# Films with (110) faces: band gap, density of states near the Fermi level and mean nearest-neighbour distance

The table below lists the band gap, density of states near the Fermi level and mean nearest-neighbour distance of 12 films with (110) faces. All values were calculated with r2SCAN in GPAW.

```
crystal	crystal structure	film	band gap (eV)	DOS within 0.2 eV of the Fermi level (states/eV per atom)	mean nearest-neighbour distance (Å)
TiTaSi4(110)	F222	4.1 Å	0.0	0.5	2.500
FeSi(110)	CsCl type	17.4 Å	0.0	0.3	2.341
Ta(110)	bcc	9.3 Å	0.0	1.2	2.781
CdO(110)	rock salt	6.6 Å	0.0	0.2	2.247
ZnRu2Ge(110)	P4/mmm	4.2 Å	0.0	1.5	2.580
TaVRu2(110)	P4/mmm	8.3 Å	0.0	1.0	2.571
CdAg(110)	CsCl type	9.4 Å	0.0	0.3	2.903
NaBi(110)	P4/mmm	9.6 Å	0.0	0.4	3.263
PtRu(110)	P4/mmm	7.6 Å	0.0	1.5	2.603
Li(110)	bcc	9.7 Å	0.0	0.5	2.932
NiRu(110)	P4/mmm	10.9 Å	0.0	1.4	2.516
VWSi2Ge2(110)	P4/mmm	9.1 Å	0.0	0.8	2.540
```

The mean nearest-neighbour distance runs from 2.247 Å for CdO(110) up to 3.263 Å for NaBi(110). The density of states near the Fermi level does not follow the mean nearest-neighbour distance in any clear way for these crystals. NiRu(110) and VWSi2Ge2(110) are close in mean nearest-neighbour distance, 2.516 Å against 2.540 Å, yet they differ clearly in density of states near the Fermi level, 1.4 states/eV per atom against 0.8 states/eV per atom.